For 10 crystals of two elements, the table gives the density and density of states near the Fermi level. These are calculated values, obtained with r2SCAN in VASP. Note that the mean atomic mass comes from the formula alone, not from the calculations.

| crystal | structure | mean atomic mass (u) | density (g/cm³) | DOS within 0.2 eV of the Fermi level (states/eV per atom) |
|---|---|---|---|---|
| LaSi | Pnma | 83.5 | 5.4 | 0.8 |
| Nb3Sb2 | R-3m | 104.4 | 8.1 | 0.6 |
| YPb3 | Cu3Au type | 177.6 | 10.3 | 0.6 |
| W2C | P-31m | 126.6 | 16.8 | 0.5 |
| Ta3As5 | Pmmm | 114.7 | 11.2 | 0.5 |
| GaPt | CsCl type | 132.4 | 14.8 | 0.4 |
| MnPt | P4/mmm | 125.0 | 13.8 | 0.2 |
| LiC6 | P6/mmm | 11.3 | 2.2 | 0.2 |
| HfOs | CsCl type | 184.4 | 18.0 | 0.1 |
| CaGa6 | Pm-3m | 65.5 | 3.7 | 0.1 |

We see no clear trend linking the density to the density of states near the Fermi level in this set.